For 14 crystals of three elements, the effective hole mass and minimum direct gap were calculated with WC in FLEUR MaX-R8.1 and are given in the table. The crystal structures were relaxed beforehand with PBE.

| crystal | structure | hole mass (mₑ) | minimum direct gap (eV) |
|---|---|---|---|
| Al2SbP | R3m | 0.2 | 0.3 |
| Ga2CS | R3m | 0.3 | 1.1 |
| Zn5Se3S2 | I-4m2 | 0.3 | 1.2 |
| AlGa3P4 | Cm | 0.3 | 1.3 |
| SiSn3C4 | P-43m | 0.5 | 1.6 |
| GaBiO3 | P6_3/mmc | 1.3 | 1.7 |
| Al2GaP3 | P3m1 | 0.3 | 1.9 |
| Si3CO8 | Cmmm | 1.4 | 2.0 |
| Tl3Br2Cl | P-6m2 | 0.4 | 2.0 |
| ZnSiN2 | R-3m | 0.7 | 2.7 |
| Li2HCl | P4/mbm | 0.7 | 2.9 |
| SiPbO3 | cubic perovskite | 0.5 | 3.2 |
| Na2HCl | P4/mbm | 1.1 | 3.2 |
| KBH4 | F-43m | 1.6 | 6.4 |

Crystals with a larger effective hole mass mostly have a larger minimum direct gap as well. GaBiO3 goes against this: its effective hole mass is larger than that of SiPbO3 (1.3 mₑ against 0.5 mₑ), yet its minimum direct gap is smaller (1.7 eV against 3.2 eV). Si3CO8 has a larger effective hole mass than Li2HCl (1.4 mₑ against 0.7 mₑ), yet a smaller minimum direct gap (2.0 eV against 2.9 eV). This pair is a further exception. Of all entries, KBH4 has the largest effective hole mass, at 1.6 mₑ, and Al2SbP the smallest, at 0.2 mₑ. The mean effective hole mass is 1.1 mₑ among the 3 crystals that contain hydrogen and 0.6 mₑ among the rest.